Table of mean nearest-neighbour distance, formation energy and Fermi velocity: crystals of three elements

I used GPAW with WC to calculate the mean nearest-neighbour distance, formation energy and Fermi velocity of the 13 crystals of three elements in this table.

\begin{tabular}{lrrr}
\hline
crystal & mean nearest-neighbour distance (Å) & formation energy (eV/atom) & mean Fermi velocity (×10⁵ m/s) \\
\hline
NiCu2Sn (F-43m) & 2.591 & -0.07 & 8.718 \\
HfTaC2 (P4/mmm) & 2.259 & -0.85 & 7.975 \\
HfWC2 (P-6m2) & 2.138 & -0.30 & 7.139 \\
TaNbW2 (Pmmm) & 2.778 & -0.06 & 6.390 \\
ZrMoC2 (P4/mmm) & 2.230 & -0.41 & 6.272 \\
Al2SbP (P4/mmm) & 2.699 & -0.03 & 6.114 \\
TaVW2 (Pmmm) & 2.724 & -0.06 & 5.021 \\
Al2RhIr (P4/mmm) & 2.586 & -1.00 & 4.494 \\
GeSn2Pb (P3m1) & 2.751 & 0.17 & 4.147 \\
LiSc2Co (Heusler) & 2.754 & -0.16 & 3.776 \\
HfWB (P3m1) & 2.230 & -0.23 & 3.294 \\
Zr2TiZn (P4/mmm) & 2.933 & -0.12 & 2.633 \\
CaNiO2 (P4/mmm) & 2.018 & -1.90 & 2.437 \\
\hline
\end{tabular}

I get the highest formation energy for GeSn2Pb, at 0.17 eV/atom, and the lowest formation energy for CaNiO2, at -1.90 eV/atom. As a rule in this table, a larger mean nearest-neighbour distance goes together with a higher formation energy. One pair that does not fit is Zr2TiZn (mean nearest-neighbour distance 2.933 Å, formation energy -0.12 eV/atom) and Al2SbP (mean nearest-neighbour distance 2.699 Å, formation energy -0.03 eV/atom). The mean nearest-neighbour distance of Zr2TiZn is larger, and still its formation energy is lower. I see the same break in the pattern for Al2RhIr compared with HfWC2. Al2RhIr has a larger mean nearest-neighbour distance, 2.586 Å to 2.138 Å, while its formation energy (-1.00 eV/atom) is lower than that of HfWC2 (-0.30 eV/atom). NiCu2Sn and Al2RhIr have nearly the same mean nearest-neighbour distance (2.591 Å and 2.586 Å) but clearly different formation energies: -0.07 eV/atom and -1.00 eV/atom.